**Crystals of space group P4/mmm that contain selenium: density and mean nearest-neighbour distance**

We calculated the density and mean nearest-neighbour distance of 14 crystals of space group P4/mmm that contain selenium with PBEsol, using VASP 6.6.1, and collect the values below. No calculation was needed for the mean atomic mass, which follows from the formula.

\begin{tabular}{lrrr}
\hline
crystal & density (g/cm³) & mean nearest-neighbour distance (Å) & mean atomic mass (u) \\
\hline
Li4SeS & 2.361 & 2.493 & 23.13 \\
Sn2SeS & 5.769 & 2.927 & 87.11 \\
ZrHfSe4 & 7.111 & 2.804 & 97.60 \\
HgSnTeSe & 8.142 & 2.952 & 131.47 \\
HfRuSe4 & 8.210 & 2.659 & 99.24 \\
Ge2Pb2TeSe2S & 7.010 & 2.875 & 109.66 \\
Sr2ZrTiSe6 & 5.002 & 2.699 & 78.82 \\
K3BaSe2Cl & 2.801 & 3.175 & 64.00 \\
MgPbSeS & 6.039 & 2.847 & 85.63 \\
K2ZrWSe6 & 5.197 & 2.726 & 82.71 \\
AgSbSe2 & 7.090 & 2.794 & 96.89 \\
ZrHgSeO2 & 7.253 & 2.340 & 80.56 \\
TiCdSeO2 & 5.822 & 2.214 & 54.25 \\
Ba2TiSnSe6 & 5.556 & 2.747 & 91.51 \\
\hline
\end{tabular}

The density spans from 2.361 g/cm³ for Li4SeS to 8.210 g/cm³ for HfRuSe4. The mean atomic mass and the density tend to move together. Where the mean atomic mass is higher, the density is mostly higher too.

Compare Ba2TiSnSe6 and ZrHgSeO2: the mean atomic mass is 91.51 u for Ba2TiSnSe6 and 80.56 u for ZrHgSeO2, while the density is 5.556 g/cm³ and 7.253 g/cm³. Against the tendency, the density of Ba2TiSnSe6 is lower. For Ba2TiSnSe6, the heavier atoms are outweighed by the space they fill. Its volume per atom is 27.348 Å³, compared with 18.444 Å³ for ZrHgSeO2, which makes Ba2TiSnSe6 the less dense of the two.